Electron affinity, ionisation energy and minimum direct gap were calculated for 8 films with (110) faces with HSE06@PBE in GPAW 26.7.0 and are collected below. Before the runs, all structures had been relaxed with LDA.

| crystal | crystal structure | film | electron affinity (eV) | ionisation energy (eV) | minimum direct gap (eV) |
|---|---|---|---|---|---|
| PbSe(110) | rock salt | 17.4 Å | 3.8 | 4.76 | 0.965 |
| LiSi2N3(110) | Cmc2_1 | 9.1 Å | 1.4 | 6.42 | 5.239 |
| SiO2(110) | C222_1 | 12.9 Å | 4.0 | 8.12 | 4.165 |
| MgO(110) | rock salt | 8.8 Å | 2.2 | 5.96 | 3.748 |
| AlAgTe2(110) | I-42d | 11.0 Å | 3.8 | 5.87 | 2.226 |
| GaN(110) | – | 8 Å, Ga at the surface | 3.7 | 6.59 | 2.932 |
| SrF2(110) | fluorite | 12.0 Å | 0.7 | 8.28 | 7.533 |
| AlN(110) | zinc blende | 13.8 Å | 2.5 | 6.53 | 4.183 |

Range of minimum direct gap: from 0.965 eV for PbSe(110) to 7.533 eV for SrF2(110). In most rows a larger minimum direct gap goes with a higher ionisation energy. LiSi2N3(110) vs SiO2(110): the minimum direct gap of LiSi2N3(110) is larger (5.239 eV vs 4.165 eV), its ionisation energy lower (6.42 eV vs 8.12 eV). Contrary to the trend.